Elastic constant C44, density and bulk modulus of crystals that contain sulfur

This entry collects 14 crystals that contain sulfur. For each one I list the elastic constant C44, density and bulk modulus, calculated in UPET 0.3.1 at the PET-MAD-S 1.6 level.

```
crystal      structure  C44 (GPa)  density (g/cm³)  bulk modulus (GPa)
Be2InCuS4        I-42m         54              3.8                  84
MgCu7Se2S6        P3m1         14              4.6                  83
In4Se3S3           R32         17              5.5                  72
CuSbS2            P3m1         21              5.0                  72
MgZn6HgS8         P3m1         22              4.4                  69
CdCuS2            P3m1         12              4.7                  67
HfBeAg2S4        I-42m         11              5.2                  66
CaGe3Se2S2      P4/mmm         24              4.4                  63
Be2Cd3Se4S       I-4m2         26              5.1                  60
Ge2SeS          P4/mmm         21              5.0                  58
Mg2Cd4Se3S3       P3m1         14              4.4                  54
Mg6Se5S           P3m1         16              3.1                  49
Mg6TeSe3S2        P3m1         16              3.0                  48
Hg4Te3S          P-4m2         16              7.7                  42
```

There is no clear trend linking the density to the elastic constant C44 across these rows. Taking only the 5 crystals that contain magnesium, I get a mean density of 3.9 g/cm³. The others give 5.2 g/cm³.